We calculated the minimum optical phonon frequency, Young's modulus, maximum zone-centre phonon frequency without LO shift and bulk modulus of 9 crystals of four elements with MACE-MPA-0 in MACE 0.3.16. The results are collected in the table.

| crystal | min. optical phonon at Γ (cm⁻¹) | Young's modulus (GPa) | max. phonon at Γ, no LO shift (cm⁻¹) | bulk modulus (GPa) |
|---|---|---|---|---|
| KHf2TiO6 (Fm-3m) | -326 | 200 | 874 | 159.8 |
| CsLuTi2O6 (P4/mmm) | -200 | 140 | 801 | 178.5 |
| In6AsP2N3 (P3m1) | 25 | 72 | 505 | 74.8 |
| MgAlGaSe4 (R3m) | 36 | 42 | 340 | 38.7 |
| CaZnCd2O4 (P3m1) | 46 | 57 | 499 | 89.3 |
| Ta3Si4Ge2C5 (Cm) | 50 | 174 | 673 | 132.0 |
| EuAlPtGe2 (Imm2) | 66 | 100 | 300 | 83.5 |
| KBaFe4As4 (C2/m) | 77 | 94 | 277 | 93.8 |
| InBAsN (P3m1) | 78 | 70 | 559 | 73.2 |

KHf2TiO6 shows the highest Young's modulus in the table, 200 GPa, while MgAlGaSe4 shows the lowest, 42 GPa. Crystals with a higher Young's modulus mostly have a higher bulk modulus as well. The tendency fails for In6AsP2N3 and CaZnCd2O4. Although In6AsP2N3 has the higher Young's modulus, 72 GPa against 57 GPa, its bulk modulus of 74.8 GPa is lower than the 89.3 GPa of CaZnCd2O4. A negative frequency in this table stands for an imaginary phonon mode, which shows that the structure as listed is not stable.